Calculated with r2SCAN in the unnamed plane-wave code, the density and Poisson's ratio of 16 crystals that contain magnesium are collected in the table below.

| crystal | structure | density (g/cm³) | Poisson's ratio |
|---|---|---|---|
| Mg2Si | antifluorite | 2.00 | 0.160 |
| Li4Mg3Bi | Im-3m | 3.17 | 0.215 |
| Mg6Te5Se | C2/m | 4.71 | 0.223 |
| Mg2ZnO3 | P2_1/m | 4.75 | 0.244 |
| Mg2SiGeO6 | R3 | 4.42 | 0.250 |
| MgGa2Te2Se2 | C2 | 4.70 | 0.267 |
| Mg2Ni3B | R-3m | 5.67 | 0.269 |
| Lu2MgHfO6 | R3 | 8.68 | 0.283 |
| MgTe | R3m | 3.73 | 0.340 |
| MgAu | CsCl type | 10.51 | 0.342 |
| Mg6TeSe5 | P3m1 | 3.37 | 0.343 |
| MgHgTe2 | R3m | 5.76 | 0.343 |
| MgSn3C4N8 | R-3m | 3.81 | 0.346 |
| Mg2ZnCdO4 | P3m1 | 4.69 | 0.363 |
| Mg2CdHg3O6 | C2/m | 8.31 | 0.393 |
| MgTiN2 | P3m1 | 3.82 | 0.399 |

For this set of crystals, Poisson's ratio and density vary without any clear connection. Density ranges from 2.00 g/cm³ for Mg2Si to 10.51 g/cm³ for MgAu. With almost equal Poisson's ratio (0.340 for MgTe, 0.342 for MgAu), the two still differ clearly in density: 3.73 g/cm³ and 10.51 g/cm³.